Net spin moment per atom, formation energy and volume per atom computed for a set of crystals that contain yttrium

The values of net spin moment per atom, formation energy and volume per atom shown here for 12 crystals that contain yttrium were obtained from calculations with PBE, run in VASP. The mean atomic mass depends only on the formula of a crystal and is therefore not part of the calculated results.

| crystal | net moment per atom (μB) | mean atomic mass (u) | formation energy (eV/atom) | volume per atom (Å³) |
|---|---|---|---|---|
| YCrO3 (R-3c) | 0.000 | 37.78 | −2.77 | 11.08 |
| Y6Co2Sn (Immm) | 0.000 | 85.56 | −0.35 | 25.32 |
| YGa2Ni3 (P6/mmm) | 0.000 | 67.41 | −0.55 | 15.04 |
| YVB3C (Pbam) | 0.000 | 30.71 | −0.56 | 9.64 |
| YGa8Co4 (I4/mmm) | 0.000 | 67.88 | −0.35 | 14.47 |
| YNiGe3 (Cmmm) | 0.000 | 73.10 | −0.58 | 18.25 |
| La3YMn4Ge4 (P4mm) | 0.001 | 84.66 | −0.49 | 21.57 |
| YMnAl3 (Pnma) | 0.384 | 44.96 | −0.34 | 18.39 |
| Y4Co16B3C (P-6m2) | 0.586 | 55.96 | −0.26 | 12.27 |
| YFe3NiC (P6/mmm) | 0.812 | 54.52 | −0.14 | 12.38 |
| Y2Mn5Fe6Co6 (R-3m) | 0.871 | 60.06 | −0.01 | 12.80 |
| Y2Mn6Fe11 (R-3m) | 1.050 | 59.04 | 0.06 | 12.82 |

The largest volume per atom in the table belongs to Y6Co2Sn (25.32 Å³), the smallest to YVB3C (9.64 Å³). There is a general tendency for a higher mean atomic mass to go with a larger volume per atom. The comparison of Y2Mn5Fe6Co6 with YMnAl3 runs against the tendency: the mean atomic mass of Y2Mn5Fe6Co6 is higher (60.06 u against 44.96 u), whereas its volume per atom is smaller (12.80 Å³ against 18.39 Å³).